For 10 crystals that contain fluorine, the effective electron mass, band gap and volume per atom were calculated with PBE+D3(BJ) using SIESTA, and the results are collected in the following table. Unlike the other columns, the mean atomic mass does not come from the calculations. It is fixed by the formula of each crystal.

```
crystal           mean atomic mass (u)  electron mass (mₑ)  band gap (eV)  volume per atom (Å³)
BaAuTeF (P4/nmm)                   120                0.35           0.92                 23.87
BaIF (P4/nmm)                       94                0.44           4.18                 28.81
BaLiTeF (P4/nmm)                    73                0.50           2.89                 24.17
Cs2CdCl3F (I4mm)                    72                0.53           3.42                 31.38
CaPbF4 (R-3m)                       54                0.59           4.68                 15.82
K4IF3 (Pm-3m)                       43                0.50           4.60                 28.35
ZnF2 (Pbcn)                         34                0.43           4.01                 11.76
LiGaF4 (R-3m)                       25                0.60           4.27                 10.29
CaAlF5 (C2/c)                       23                0.57           7.12                 13.51
NaBF4 (Cmcm)                        18                0.62           8.07                 11.92
```

Sorting the crystals by effective electron mass reveals a general tendency for the band gap to be larger where the effective electron mass is larger. A counterexample is provided by BaLiTeF, whose effective electron mass of 0.50 mₑ is larger than the 0.43 mₑ of ZnF2, while its band gap of 2.89 eV is smaller than that of ZnF2, which is 4.01 eV.

Another such case concerns Cs2CdCl3F and BaIF. Of the two, Cs2CdCl3F has the larger effective electron mass, 0.53 mₑ as opposed to 0.44 mₑ. Even so, its band gap is smaller, with 3.42 eV for Cs2CdCl3F and 4.18 eV for BaIF. For the 3 crystals that contain barium, the effective electron mass averages 0.43 mₑ. The remaining entries average 0.55 mₑ. Among all entries, the largest effective electron mass is found for NaBF4 and the smallest effective electron mass for BaAuTeF, with values of 0.62 mₑ and 0.35 mₑ respectively. With PBE+D3(BJ), calculated band gaps tend to come out smaller than measured band gaps. Calculations of this kind do not show whether all of these crystals can actually be made, and some of them exist only on paper.